For 17 point defects in crystals that contain zinc, we calculated maximum atomic spin moment and maximum gap near the Fermi level with PBEsol as implemented in SIESTA 5.4.2, and the results are collected below.

```
crystal,crystal structure,defect,max. spin moment of an atom (μB),max. gap near the Fermi level (eV)
Zn6TeSeS4,P3m1,"Zn vacancy (site 4 of 6), cell of 35 atoms",0.015,0.80
Mg3ZnF8,C2/m,8.33% Na,0.078,5.84
InGaZnO4,R3m,"F interstitial, cell of 29 atoms",0.132,1.46
ZnGeO3,R3c,"Zn-on-Ge antisite, cell of 40 atoms",0.150,1.90
Mg3ZnO4,C2/m,"Zn vacancy, cell of 31 atoms",0.160,3.64
MgZn4O5,Cm,"Zn vacancy (site 1 of 4), cell of 29 atoms",0.300,1.46
ZnO,zinc blende,3.7% N,0.344,0.58
MgZn3O4,Amm2,"Zn vacancy (site 1 of 2), cell of 31 atoms",0.351,1.38
Mg5Zn2O7,R-3m,20% Li,0.366,2.88
MgZnO2,R3m,"Mg vacancy, cell of 27 atoms",0.381,1.84
MgZnSi2O6,R3,"Ag-doped, cell of 40 atoms",0.419,3.38
MgZnSe2,R3m,7.14% P,0.464,1.54
MgZnCdO3,P3m1,"N-doped, cell of 24 atoms",0.468,0.58
MgZnGe2O6,R3,"Ge vacancy (site 1 of 2), cell of 39 atoms",0.540,2.60
ZnS,P6_3mc,12.5% N,0.745,1.18
Sc2ZnSnO6,R3,16.7% N,0.770,1.68
ZnCdTe2,R3m,14.3% Mn,4.366,0.81
```

The maximum atomic spin moment runs from 0.015 μB for the Zn vacancy in Zn6TeSeS4 up to 4.366 μB for ZnCdTe2 with 14.3% Mn. There is no obvious pattern linking the maximum gap near the Fermi level to the maximum atomic spin moment in these results. With maximum gaps near the Fermi level of 0.80 eV and 0.81 eV, the Zn vacancy in Zn6TeSeS4 and ZnCdTe2 with 14.3% Mn are almost alike in this respect, yet their maximum atomic spin moments differ clearly (0.015 μB and 4.366 μB).